Electron affinity, ionisation energy and band gap calculated for sheets that contain tellurium

This memo collects calculated electron affinity, ionisation energy and band gap for 7 sheets that contain tellurium. The calculations were run with LDA in GPAW 26.7.0 with local orbitals. Structural relaxation was done in advance with PBE+D3(BJ), and these calculations start from the relaxed structures.

```
crystal,form,electron affinity (eV),ionisation energy (eV),band gap (eV)
Sb2TeSe2,3 layers,4.79,5.09,0.31
BiSb3Te5Se,2 layers,4.48,4.85,0.37
Bi2Te3,3 layers,4.51,4.96,0.46
GaTe,"turned 180°, Te over a hollow",3.99,4.76,0.77
BiSbTeSe2,"turned 180°, Se over Te",4.79,5.36,0.57
BiSbTe3,"parallel, Te over Te",4.34,4.95,0.61
MoTeS,2 layers,4.28,5.17,0.89
```

The electron affinity and the band gap mostly move in opposite directions. A crystal with a larger electron affinity usually has a smaller band gap. Comparing BiSbTeSe2 with BiSb3Te5Se shows an exception. The electron affinity of BiSbTeSe2 is larger (4.79 eV against 4.48 eV), while its band gap is larger (0.57 eV against 0.37 eV). Of the crystals in the table, MoTeS has the largest band gap, at 0.89 eV, and Sb2TeSe2 has the smallest, at 0.31 eV.